Below are 16 crystals that contain barium. For each, minimum optical phonon frequency, Young's modulus, Grüneisen parameter and elastic constant C33 were calculated with PET-OMAD-S, using UPET.

| crystal | structure | min. optical phonon at Γ (cm⁻¹) | Young's modulus (GPa) | Grüneisen parameter at 300 K | C33 (GPa) |
|---|---|---|---|---|---|
| Ba2HfO4 | I4/mmm | 90.0 | 153 | 1.5 | 187.94 |
| BaTiO3 | R3m | 163.9 | 139 | 1.0 | 235.70 |
| BaZn2Si2 | I4/mmm | 73.0 | 110 | 2.1 | 116.14 |
| BaO2 | I4/mmm | 159.4 | 100 | 2.7 | 141.54 |
| BaMg2Si2 | I4/mmm | 119.8 | 95 | 1.3 | 87.56 |
| BaMg2P2 | P-3m1 | 106.2 | 90 | 1.4 | 100.76 |
| BaAuAs | P6_3/mmc | 50.3 | 79 | 1.7 | 69.40 |
| BaGaGeH | P3m1 | 97.2 | 75 | 1.6 | 56.67 |
| BaAgAs | P-6m2 | 71.5 | 68 | 1.6 | 69.50 |
| BaAgSb | P6_3/mmc | 54.7 | 65 | 1.8 | 47.60 |
| BaS3 | P-42_1m | 74.0 | 60 | 1.6 | 65.77 |
| BaAgBi | P6_3/mmc | 28.3 | 56 | 1.8 | 38.60 |
| BaSe3 | P-42_1m | 57.4 | 54 | 1.7 | 49.93 |
| BaLiAs | P-6m2 | 79.8 | 51 | 1.5 | 64.90 |
| Ba2PI | R-3m | 53.2 | 35 | 1.3 | 34.33 |
| Ba2SbCl | R-3m | 71.0 | 32 | 1.6 | 24.74 |

A higher minimum optical phonon frequency mostly goes with a higher elastic constant C33. BaGaGeH and BaZn2Si2 break the trend. The minimum optical phonon frequency is higher for BaGaGeH (97.2 cm⁻¹) than for BaZn2Si2 (73.0 cm⁻¹). The elastic constant C33 is lower for BaGaGeH (56.67 GPa) than for BaZn2Si2 (116.14 GPa).

3 crystals contain oxygen. Their mean minimum optical phonon frequency is 137.8 cm⁻¹. For the others it is 72.0 cm⁻¹. BaTiO3 has the highest minimum optical phonon frequency in the table, 163.9 cm⁻¹. The lowest minimum optical phonon frequency belongs to BaAgBi, with 28.3 cm⁻¹.